Point defects in crystals that contain indium: maximum gap near the Fermi level and change in volume per atom

Here we look at 11 point defects in crystals that contain indium. Their maximum gap near the Fermi level and change in volume per atom were calculated with r2SCAN+rVV10, using the unnamed plane-wave code, and are collected in the table.

```
crystal     crystal structure                      defect  max. gap near the Fermi level (eV)  change in volume (%)
GaInO3               P6_3/mmc                      25% Pb                               0.682                   3.1
InCuO2                   R-3m  Pb-doped, cell of 28 atoms                               1.476                   3.0
In2Si2O7                 C2/m  Bi-doped, cell of 33 atoms                               3.561                   1.7
AlInP2                  P-4m2  Pb-doped, cell of 32 atoms                               0.811                   1.3
ScInTe3                Cmc2_1  Lu-doped, cell of 30 atoms                               0.756                   0.9
Ga2InP3                 I-4m2  Sn-doped, cell of 30 atoms                               1.563                   0.8
ScAl2In3N6               P31m  Sn-doped, cell of 36 atoms                               1.599                   0.5
Al3InAs3P                  Pm  Ga-doped, cell of 32 atoms                               1.679                   0.0
YScInN3                  Imm2  Sn-doped, cell of 54 atoms                               1.619                  -0.2
Ga3InP4                  Amm2  Zn-doped, cell of 32 atoms                               1.433                  -1.9
InSe                    P-6m2   C-doped, cell of 32 atoms                               0.379                  -2.5
```

The largest change in volume per atom in the table is that of GaInO3 with 25% Pb, at 3.1 %. At the other end stands C-doped InSe, with -2.5 %. Knowing the change in volume per atom of a crystal here tells us little about its maximum gap near the Fermi level. If we separate the 3 crystals that contain oxygen from the rest, the mean change in volume per atom is 2.6 % for the first group and -0.1 % for the second.